### Point defects in crystals that contain zirconium: calculated maximum gap near the Fermi level and substitution energy

This section collects the maximum gap near the Fermi level and substitution energy of 12 point defects in crystals that contain zirconium. Every value was obtained from PBEsol calculations carried out in GPAW.

```
crystal,crystal structure,defect,max. gap near the Fermi level (eV),substitution energy (eV)
ZrVF6,Fm-3m,"Ti-doped, cell of 32 atoms",0.3,-0.917
Ba2ZrSnO6,P4/mmm,"Sr-doped, cell of 30 atoms",2.4,0.147
ZrPtGe,half-Heusler,"Ti-doped, cell of 24 atoms",1.2,0.560
ZrNCl,–,"I-doped, sheet, cell of 24 atoms",1.8,0.962
ZrTi2Pb3O9,Pm,"Bi-doped, cell of 30 atoms",2.2,1.260
ZrTiPb2O6,P4mm,"Bi-doped, cell of 30 atoms",2.1,1.520
Zr3GeO8,I-42m,"Y-doped, cell of 24 atoms",4.1,2.131
ZrHfSi2O8,I-4,"N-doped, cell of 24 atoms",2.8,4.955
Zr2HfGeO8,I-4,"N-doped, cell of 24 atoms",2.7,5.346
Ba2ZrHfO6,P4/mmm,"N-doped, cell of 30 atoms",2.2,5.486
ZrHfO4,Cmmm,"In-doped, cell of 24 atoms",3.6,7.698
ZrO2,P4_2/nmc,"Cu-doped, cell of 24 atoms",3.0,11.648
```

Sorting the crystals by substitution energy reveals a general tendency for the maximum gap near the Fermi level to be larger where the substitution energy is higher. Comparing Bi-doped ZrTiPb2O6 with Sr-doped Ba2ZrSnO6 shows a departure from the tendency: Bi-doped ZrTiPb2O6 has the higher substitution energy (1.520 eV versus 0.147 eV) but the smaller maximum gap near the Fermi level (2.1 eV versus 2.4 eV). Another such case concerns N-doped Ba2ZrHfO6 and Y-doped Zr3GeO8. Of the two, N-doped Ba2ZrHfO6 has the higher substitution energy, 5.486 eV as opposed to 2.131 eV. Even so, its maximum gap near the Fermi level is smaller, with 2.2 eV for N-doped Ba2ZrHfO6 and 4.1 eV for Y-doped Zr3GeO8. Among all entries, the largest maximum gap near the Fermi level is found for Y-doped Zr3GeO8 and the smallest maximum gap near the Fermi level for Ti-doped ZrVF6, with values of 4.1 eV and 0.3 eV respectively. Here the defects carry no charge, and each energy refers to exchange of atoms with the pure elements.